The table lists ionisation energy, electron affinity and minimum direct gap for 12 films with (010) faces. All values were calculated at the HSE06@PBE level with GPAW. Before these calculations, all structures had been relaxed with PBE.

| crystal | crystal structure | film | ionisation energy (eV) | electron affinity (eV) | minimum direct gap (eV) |
|---|---|---|---|---|---|
| MgZn3O4(010) | Amm2 | 11.9 Å | 6.31 | 6.11 | 0.204 |
| Al2GaAsP2(010) | Imm2 | 5.9 Å | 5.68 | 4.72 | 1.483 |
| Ga3In2P5(010) | Cm | 6.0 Å | 5.75 | 4.51 | 1.609 |
| LiSbSe2(010) | Cm | 8.6 Å | 5.22 | 4.40 | 0.821 |
| AlGa2As2P(010) | Imm2 | 18.0 Å | 5.51 | 3.94 | 2.028 |
| Ga2Se3(010) | Cc | 12.0 Å | 6.01 | 3.90 | 2.110 |
| AlGa2N3(010) | Imm2 | 14.3 Å | 6.78 | 3.52 | 3.309 |
| ZnSiN2(010) | Pna2_1 | 9.5 Å | 7.10 | 3.28 | 4.024 |
| Al4As3F3(010) | Cm | 4.0 Å | 6.38 | 3.25 | 3.279 |
| NaNO2(010) | Imm2 | 5.5 Å | 7.66 | 3.12 | 4.539 |
| BaS2(010) | C2/c | 9.6 Å | 5.02 | 2.29 | 2.763 |
| LaBO3(010) | P2_1/m | 7.7 Å | 7.44 | 1.35 | 6.095 |

The minimum direct gap tends to follow the ionisation energy. Higher values of one mostly come with higher values of the other. An example against the trend: MgZn3O4(010) has an ionisation energy of 6.31 eV, BaS2(010) one of 5.02 eV. The minimum direct gap of MgZn3O4(010) is 0.204 eV, which is smaller than 2.763 eV for BaS2(010).